# Aluminium vacancies and their defect formation energy and outward shift of the neighbours

This covers 12 aluminium vacancies. For each one the table gives defect formation energy and outward shift of the neighbours, calculated with MACE-MPA-0 in MACE 0.3.16.

| crystal | crystal structure | defect | defect formation energy (eV) | mean outward shift of neighbours (Å) |
|---|---|---|---|---|
| Al4C3 | R-3m | Al vacancy (1-fold site), cell of 27 atoms | 3.4 | 0.285 |
| AlGa2InO6 | R3 | Al vacancy, cell of 39 atoms | 11.6 | 0.205 |
| Zn2Al3InO8 | Cm | Al vacancy (site 3 of 3), cell of 27 atoms | 11.2 | 0.182 |
| Al2SiO5 | P-1 | Al vacancy (site 4 of 4), cell of 31 atoms | 12.1 | 0.167 |
| Al3GaO6 | R-3 | Al vacancy (site 2 of 2), cell of 39 atoms | 11.2 | 0.159 |
| LiAlS2 | P3m1 | Al vacancy, cell of 35 atoms | 2.8 | 0.153 |
| AlN | rock salt | Al vacancy, +0.8% biaxial strain in the (111) plane, cell of 31 atoms | 4.6 | 0.092 |
| TiNbAl6 | C2/m | Al vacancy (next to 8 Al, 2 Nb and 2 Ti), cell of 23 atoms | 2.2 | -0.019 |
| Al | P6_3/mmc | Al vacancy (site 2 of 2), cell of 47 atoms | 0.7 | -0.037 |
| AlIn2SbAs2 | I-4m2 | Al vacancy, −3% biaxial strain in the (001) plane, cell of 29 atoms | 2.2 | -0.164 |
| Al2AsP | R3m | Al vacancy (next to 1 As and 3 P), −1% biaxial strain in the (0001) plane, cell of 27 atoms | 3.7 | -0.176 |
| Al5GaSb4As2 | C2 | Al vacancy (site 5 of 5), cell of 35 atoms | 1.9 | -0.207 |

Of all these crystals, the Al vacancy in Al2SiO5 has the highest defect formation energy and the Al vacancy in Al the lowest. The values are 12.1 eV and 0.7 eV. There is a rough trend. A higher defect formation energy mostly comes with a larger outward shift of the neighbours. It doesn't hold for every pair. The Al vacancy in Al3GaO6 has a defect formation energy of 11.2 eV and the Al vacancy in Al4C3 one of 3.4 eV. Still, the outward shift of the neighbours of the Al vacancy in Al3GaO6 (0.159 Å) is smaller than that of the Al vacancy in Al4C3 (0.285 Å). I split the table. The 4 crystals that contain oxygen average 11.5 eV in defect formation energy. The remaining ones average 2.7 eV. All defects here are neutral, and the energies refer to exchange of atoms with the pure elements.